Below are 19 crystals of space group P2/m. Their density and mean nearest-neighbour distance come from r2SCAN+D3(BJ) calculations run in VASP 6.6.1. The mean atomic mass is not a calculated result. It follows directly from the formula.

```
crystal	density (g/cm³)	mean atomic mass (u)	mean nearest-neighbour distance (Å)
HfTaTe4	8.423	144.97	2.817
Bi4Te4SO	7.804	139.44	2.879
NbPtTe4	8.172	133.06	2.728
HfNbTe4	7.643	130.30	2.824
Pt2TeSe3	9.569	125.78	2.544
ZrSnTe4	6.167	120.06	2.914
HfPtSe4	8.170	114.91	2.564
GaCuI4	5.719	106.81	2.795
PtSnSe4	7.369	104.95	2.552
ZrHf3Se8	6.911	104.87	2.663
SbAsTeSe2	5.993	96.44	2.745
HfTiSe4	6.391	90.37	2.585
HfSnSe2S2	5.863	86.54	2.599
ZrPtAs2Cl2	6.434	84.51	2.480
NbTeS	6.054	84.19	2.579
TaPt2SnS8	6.435	78.86	2.428
PtSnS4	5.887	73.67	2.422
ZrHfS4	4.800	66.33	2.539
ZrSi3S8	3.110	36.00	2.344
```

In most cases a crystal whose mean nearest-neighbour distance is larger than another's also has a mean atomic mass that is higher. One case against the tendency: SbAsTeSe2 has a mean nearest-neighbour distance of 2.745 Å and Pt2TeSe3 one of 2.544 Å, but the mean atomic mass of SbAsTeSe2 (96.44 u) is lower than that of Pt2TeSe3 (125.78 u). A further case is HfSnSe2S2 compared with PtSnSe4. Although HfSnSe2S2 has the larger mean nearest-neighbour distance of the two, at 2.599 Å against 2.552 Å, it shows the lower mean atomic mass, 86.54 u against 104.95 u. The mean nearest-neighbour distance ranges from 2.344 Å for ZrSi3S8 up to 2.914 Å for ZrSnTe4. With a mean nearest-neighbour distance of 2.544 Å for Pt2TeSe3 and 2.539 Å for ZrHfS4, the two are close in mean nearest-neighbour distance. Their mean atomic masses, 125.78 u and 66.33 u, are not.